## Films with (111) faces: density of states near the Fermi level, surface energy and work function

Using PBEsol in GPAW 26.7.0, I worked out the density of states near the Fermi level, surface energy and work function for 12 films with (111) faces, and these calculated values make up the table below.

| crystal | crystal structure | film | DOS within 0.2 eV of the Fermi level (states/eV per atom) | surface energy (J/m²) | work function (eV) |
|---|---|---|---|---|---|
| Pt(111) | fcc | 18.1 Å | 1.90 | 1.814 | 5.805 |
| Ir(111) | fcc | 19.9 Å | 1.05 | 2.780 | 5.610 |
| Rb2SbBr6(111) | Fm-3m | 6.1 Å | 0.33 | 0.061 | 5.395 |
| Rb2SbCl6(111) | Fm-3m | 17.5 Å | 0.36 | 0.059 | 5.226 |
| Co(111) | fcc | 14.0 Å | 1.07 | 2.456 | 5.204 |
| NbCo3(111) | Cu3Au type | 12.4 Å | 1.38 | 3.006 | 4.995 |
| RuGe2(111) | fluorite | 6.8 Å | 0.59 | 0.806 | 4.685 |
| TiAl3(111) | Cu3Au type | 6.8 Å | 0.57 | 1.235 | 4.586 |
| W(111) | Pm-3n | 6.9 Å | 1.01 | 3.872 | 4.483 |
| LuPd3(111) | Cu3Au type | 4.6 Å | 0.64 | 1.646 | 4.440 |
| Al3Rh(111) | Cu3Au type | 8.9 Å | 0.40 | 0.856 | 4.428 |
| Ta(111) | bcc | 6.6 Å | 1.15 | 3.048 | 3.862 |

Of the crystals in the table, Pt(111) has the highest density of states near the Fermi level (1.90 states/eV per atom) and Rb2SbBr6(111) has the lowest density of states near the Fermi level (0.33 states/eV per atom). The data suggest that the surface energy tends to increase with the density of states near the Fermi level, even if not every crystal follows this. One exception concerns Pt(111) and W(111). The density of states near the Fermi level is higher for Pt(111) (1.90 states/eV per atom) than for W(111) (1.01 states/eV per atom), while the surface energy of Pt(111), at 1.814 J/m², is lower than that of W(111), at 3.872 J/m².